Point defects in crystals that contain scandium: defect formation energy and outward shift of the neighbours

For 10 point defects in crystals that contain scandium we have calculated the defect formation energy and outward shift of the neighbours with PBEsol, using Quantum ESPRESSO, and the results are collected in the following table.

| crystal | crystal structure | defect | defect formation energy (eV) | mean outward shift of neighbours (Å) |
|---|---|---|---|---|
| YSc2In2N5 | R-3m | Sc vacancy, cell of 29 atoms | 9.4 | 0.2 |
| ScAlCdO4 | R3m | Cd-on-Sc antisite, cell of 28 atoms | 8.1 | 0.1 |
| ScGaIn2O6 | R3 | In vacancy (site 2 of 2), cell of 39 atoms | 7.9 | 0.2 |
| YScAl4N6 | Cm | N vacancy (site 2 of 4), cell of 35 atoms | 4.7 | 0.0 |
| ScAlInN3 | P3m1 | N vacancy (next to 3 In and 3 Sc), cell of 23 atoms | 2.8 | 0.0 |
| YSc4Al2N7 | Cm | Y-on-Sc antisite (site 2 of 4), cell of 42 atoms | 1.0 | 0.1 |
| ScCd3 | P6_3/mmc | Cd-on-Sc antisite, cell of 24 atoms | 0.4 | 0.0 |
| Sc2InBiN4 | P4/mmm | Bi vacancy, cell of 31 atoms | 0.1 | 0.0 |
| Y2Sc2InN5 | C2/m | Sc-on-Y antisite, cell of 30 atoms | -0.3 | -0.1 |
| ScInN2 | Pmm2 | Sc-on-In antisite (site 1 of 3), cell of 24 atoms | -4.6 | -0.1 |

In most cases, a crystal with a higher defect formation energy also has a larger outward shift of the neighbours, though this should be read as a tendency rather than a strict rule. The tendency does not hold for the N vacancy in YScAl4N6 and the Y-on-Sc antisite in YSc4Al2N7. With a higher defect formation energy (4.7 eV against 1.0 eV), the N vacancy in YScAl4N6 still has a smaller outward shift of the neighbours (0.0 Å against 0.1 Å). The defect formation energy ranges from -4.6 eV for the Sc-on-In antisite in ScInN2 up to 9.4 eV for the Sc vacancy in YSc2In2N5.